**Maximum atomic spin moment, substitution energy and maximum gap near the Fermi level for a set of point defects in crystals that contain sulfur**

For 10 point defects in crystals that contain sulfur, the maximum atomic spin moment, substitution energy and maximum gap near the Fermi level were calculated in the unnamed code at the PBEsol level and are listed below.

```
crystal     crystal structure                             defect  max. spin moment of an atom (μB)  substitution energy (eV)  max. gap near the Fermi level (eV)
SbS2                        –  Bi-doped, sheet, cell of 30 atoms                             0.181                     1.605                                 0.7
In2SeS                      –  As-doped, sheet, cell of 32 atoms                             0.213                     1.879                                 1.1
SrS                 rock salt          P-doped, cell of 54 atoms                             0.489                     3.582                                 1.8
GeS2                     Fdd2         Bi-doped, cell of 36 atoms                             0.198                     1.381                                 1.5
InBiS3                      –  Sn-doped, sheet, cell of 35 atoms                             0.155                     0.717                                 0.9
ZnAg2SiS4                  Pc         As-doped, cell of 32 atoms                             0.223                     1.964                                 1.2
Mo4Te4SeS3                  –  Ta-doped, sheet, cell of 48 atoms                             0.086                    −0.279                                 1.1
MgS                    P6_3mc         Cu-doped, cell of 32 atoms                             0.385                     3.371                                 2.6
Ga2S3                      Cc         As-doped, cell of 40 atoms                             0.194                     1.966                                 1.5
ZnS               zinc blende         Pt-doped, cell of 32 atoms                             0.745                     3.177                                 1.0
```

Maximum atomic spin moment ranges from 0.086 μB for Ta-doped Mo4Te4SeS3 up to 0.745 μB for Pt-doped ZnS. Maximum atomic spin moment and substitution energy tend to rise together here, with some exceptions. Against the tendency, As-doped In2SeS shows a larger maximum atomic spin moment than As-doped Ga2S3 (0.213 μB vs. 0.194 μB), while its substitution energy is lower (1.879 eV vs. 1.966 eV).